The band gap and volume per atom of 10 crystals of space group P2_1/c were calculated with GPAW at the PBEsol level and are collected in the table. The mean atomic mass column is derived from the formula and is not a result of the runs.

```
crystal,band gap (eV),volume per atom (Å³),mean atomic mass (u)
TaSeN,0.00,14.3,91.31
WS2,0.00,16.7,82.65
Sn2SeS,0.53,24.6,87.11
RuAsS,0.97,15.9,69.35
TiGeO4,1.47,10.0,30.75
RhBi2,0.00,24.3,173.62
TaSN,0.00,13.3,75.67
OsAsS,1.21,16.1,99.07
HfTiSi2,0.00,15.7,70.63
ZrHfO4,3.68,12.6,55.62
```

Crystals with a larger volume per atom tend to have a higher mean atomic mass as well. One exception is WS2, whose volume per atom of 16.7 Å³ is larger than the 14.3 Å³ of TaSeN, whilst its mean atomic mass, 82.65 u, is lower than 91.31 u.